### Results for films with (010) faces: density of states near the Fermi level and work function

For 19 films with (010) faces, the density of states near the Fermi level and work function given here were obtained from calculations with PBE, performed in CP2K 2026.2. The calculations rest on crystal structures obtained beforehand by relaxation with LDA.

| crystal | crystal structure | film | DOS within 0.2 eV of the Fermi level (states/eV per atom) | work function (eV) |
|---|---|---|---|---|
| VWO4(010) | Cmmm | 13.5 Å | 0.58 | 5.46 |
| WMoC2S2(010) | Cm | 3.7 Å | 0.51 | 5.22 |
| VRuO4(010) | P2_1/c | 7.1 Å | 0.68 | 5.17 |
| NiGe(010) | Pnma | 3.4 Å | 0.76 | 4.82 |
| NiPtSi2(010) | Pmc2_1 | 5.7 Å | 0.59 | 4.75 |
| NbWMo(010) | Fmm2 | 9.0 Å | 0.72 | 4.73 |
| TiVCo2Si2(010) | P2_1/m | 5.4 Å | 1.19 | 4.73 |
| NiPdSi2(010) | P2_1/m | 10.1 Å | 0.36 | 4.68 |
| TiSi2(010) | Fddd | 8.1 Å | 0.52 | 4.66 |
| TiTaAl4(010) | Amm2 | 5.8 Å | 0.60 | 4.48 |
| CoNiSiGe(010) | Pmc2_1 | 17.2 Å | 0.35 | 4.45 |
| TaSiGe(010) | Fdd2 | 6.5 Å | 0.69 | 4.44 |
| WSiGe(010) | Cmmm | 15.9 Å | 0.36 | 4.40 |
| Al2CoCu(010) | Cmmm | 9.8 Å | 0.78 | 4.38 |
| TiSi(010) | Pnma | 3.6 Å | 0.81 | 4.31 |
| NiPdGe2(010) | Pmc2_1 | 5.9 Å | 0.54 | 4.24 |
| TiTaSi2(010) | Cmmm | 11.1 Å | 0.58 | 4.02 |
| TiTaGe2(010) | Amm2 | 8.9 Å | 0.77 | 3.78 |
| HfTiN2(010) | C2/m | 4.6 Å | 0.64 | 3.37 |

Of all the entries, TiVCo2Si2(010) shows the highest density of states near the Fermi level (1.19 states/eV per atom), while CoNiSiGe(010) shows the lowest density of states near the Fermi level (0.35 states/eV per atom). The values given here reveal no systematic dependence of the density of states near the Fermi level on the work function. The 3 crystals that contain vanadium have a mean density of states near the Fermi level of 0.82 states/eV per atom, while the remaining crystals have a mean of 0.60 states/eV per atom. Although the work function of TiVCo2Si2(010) (4.73 eV) is close to that of NiPdSi2(010) (4.68 eV), the two crystals differ markedly in density of states near the Fermi level: 1.19 states/eV per atom against 0.36 states/eV per atom.